The table below gives the density of states near the Fermi level, volume per atom and band gap of 14 crystals that contain aluminium, all calculated with LDA in CP2K 2026.2.

```
crystal               DOS within 0.2 eV of the Fermi level (states/eV per atom)  volume per atom (Å³)  band gap (eV)
AlSbAs2 (P-4m2)                                                            0.37                  26.8            0.0
AlIn3As4 (Pmmm)                                                            0.36                  21.6            0.0
Al2GaAs3 (Immm)                                                            0.47                  18.0            0.0
AlCuSn (Fmmm)                                                              0.36                  17.0            0.0
Al3Ag (Cmmm)                                                               0.35                  15.8            0.0
AlSiGeO6 (P2)                                                              0.73                  15.3            0.0
TiAl3 (Pmm2)                                                               0.63                  15.3            0.0
Al2Co (antifluorite)                                                       0.60                  14.2            0.0
TiAl2Cu (Pmn2_1)                                                           0.51                  14.0            0.0
Al3Co (P4/mmm)                                                             0.43                  13.4            0.0
Al2GaPN2 (P3m1)                                                            0.09                  13.3            0.0
AlNi (Cmcm)                                                                0.41                  11.7            0.0
AlMoB (Cmcm)                                                               0.23                  11.2            0.0
Cr4AlGaC2 (P-6m2)                                                          0.75                  10.5            0.0
```

For this set, the volume per atom and the density of states near the Fermi level appear unrelated. The mean volume per atom is 22.1 Å³ for the 3 crystals that contain arsenic and 13.8 Å³ for the remainder.

LDA usually gives band gaps smaller than the measured values. These results say nothing about whether every crystal here can be made, and some exist only on paper.